This table covers 8 crystals that contain nickel. Its columns show the density of states near the Fermi level, volume per atom and formation energy. Each value is the result of a calculation with rev-vdW-DF2, done in VASP.

```
crystal   structure  DOS within 0.2 eV of the Fermi level (states/eV per atom)  volume per atom (Å³)  formation energy (eV/atom)
CoNiO4         Amm2                                                       0.64                   9.0                       -0.82
TlNi2S2      I4/mmm                                                       0.94                  18.0                       -0.42
InNiSi         I4mm                                                       0.53                  16.3                        0.03
NiO2           Fmmm                                                       1.05                  12.6                       -0.31
NiMo        WC type                                                       0.98                  13.3                        0.13
NiCuPdSn     Pmn2_1                                                       0.50                  14.4                       -0.22
InNiCuSn     Pmn2_1                                                       0.39                  17.5                        0.05
ZnNiO4         Amm2                                                       0.49                   9.4                       -0.66
```

There is no obvious pattern between the density of states near the Fermi level and the volume per atom in these data.